We used GPAW with PBEsol to calculate the minimum direct gap, electron affinity and ionisation energy of 6 films that contain silicon. The table shows the values. We took the structures from earlier relaxations with r2SCAN.

```
crystal	crystal structure	film	minimum direct gap (eV)	electron affinity (eV)	ionisation energy (eV)
HfSiC2(11-20)	R3m	6.6 Å	0.80	3.085	3.84
Si5Sn(11-20)	P3m1	4.0 Å, H-capped	2.08	2.901	4.98
Si2N2O(010)	Cmc2_1	8.3 Å	3.26	3.130	6.33
SiC(10-10)	wurtzite	5.3 Å, H-capped	3.48	1.462	4.94
LiSi2N3(110)	Cmc2_1	4.6 Å	3.52	1.726	5.04
SiO2(0001)	P3_221	9.1 Å	4.02	4.183	8.14
```

At 4.02 eV, the minimum direct gap of SiO2(0001) is the largest in the set. The minimum direct gap of HfSiC2(11-20) is the smallest, at 0.80 eV. Where the ionisation energy is higher, the minimum direct gap is usually larger too. Si5Sn(11-20) and SiC(10-10) go against this tendency. The ionisation energy of Si5Sn(11-20) is higher (4.98 eV against 4.94 eV), yet its minimum direct gap is smaller (2.08 eV against 3.48 eV). The ionisation energy of Si5Sn(11-20) (4.98 eV) is close to that of LiSi2N3(110) (5.04 eV). The minimum direct gap, however, is 2.08 eV for Si5Sn(11-20) and 3.52 eV for LiSi2N3(110).